For 10 crystals of space group P1, the density and mean nearest-neighbour distance given below were calculated with PBE+D3(BJ), using VASP. The column of mean atomic mass depends only on the formula of each crystal, not on the calculations.

| crystal | mean atomic mass (u) | density (g/cm³) | mean nearest-neighbour distance (Å) |
|---|---|---|---|
| NaLiH8C6N6O8 | 11 | 1.9 | 1.2149 |
| Se2S7 | 42 | 3.0 | 2.1128 |
| SbI3Cl3F5 | 59 | 3.6 | 2.1346 |
| SbI3Cl5F3 | 61 | 3.4 | 2.2469 |
| SbAs3P4 | 59 | 4.8 | 2.3951 |
| YTaBr3Cl5 | 69 | 3.8 | 2.4518 |
| ZrHfBr6Cl2 | 82 | 4.4 | 2.4973 |
| Zr2Br7Cl | 78 | 4.0 | 2.5371 |
| In2Sb2Te5S | 114 | 6.3 | 2.8231 |
| In4Sb4Te10SeS | 117 | 6.4 | 2.8583 |

Of the crystals listed, In4Sb4Te10SeS has the largest mean nearest-neighbour distance (2.8583 Å) and NaLiH8C6N6O8 the smallest (1.2149 Å). A larger mean nearest-neighbour distance tends to accompany a higher mean atomic mass, though not in every case. SbAs3P4 and SbI3Cl5F3 are one exception. SbAs3P4 has the larger mean nearest-neighbour distance of the two, 2.3951 Å compared with 2.2469 Å, while its mean atomic mass, 59 u, is lower than that of SbI3Cl5F3, 61 u.